# Results for crystals that contain copper: volume per atom and net spin moment per atom

Runs with PBE+U in VASP 6.6.1 give the volume per atom and net spin moment per atom of 11 crystals that contain copper shown below. The formula alone fixes the mean atomic mass, so no calculation enters that column.

\begin{tabular}{lrrr}
\hline
crystal & volume per atom (Å³) & net moment per atom (μB) & mean atomic mass (u) \\
\hline
Rb2V2CuO7 (Cc) & 20.4 & 0.00 & 37.36 \\
BaVCuF7 (C2) & 13.9 & 0.00 & 38.48 \\
NiCu2F6 (P4\_2/mnm) & 11.7 & 0.00 & 33.31 \\
Cr3CuAg4O8 (P2) & 11.8 & 0.10 & 48.69 \\
NbFeCuO4 (P4\_322) & 13.2 & 0.29 & 39.47 \\
MnCdCuO4 (Cmcm) & 12.9 & 0.29 & 42.13 \\
EuScCu12As7 (P-6) & 15.9 & 0.33 & 70.66 \\
EuCu10P4 (C2/m) & 14.2 & 0.47 & 60.75 \\
GdCuW2O8 (P-1) & 13.2 & 0.58 & 59.71 \\
BaEu2Cu4Si16 (I4/mmm) & 18.0 & 0.61 & 49.77 \\
SrGdCuSe3 (Pnma) & 25.4 & 1.17 & 90.89 \\
\hline
\end{tabular}

Sorting by mean atomic mass roughly sorts by net spin moment per atom too: the higher the mean atomic mass, the larger the net spin moment per atom, on the whole. Exceptions exist, among them EuScCu12As7 and BaEu2Cu4Si16. The mean atomic mass of EuScCu12As7 is higher (70.66 u versus 49.77 u), while its net spin moment per atom is smaller (0.33 μB versus 0.61 μB).

Not every crystal here is known to be makeable. Calculations of this kind cannot settle that, and some of the structures exist only on paper.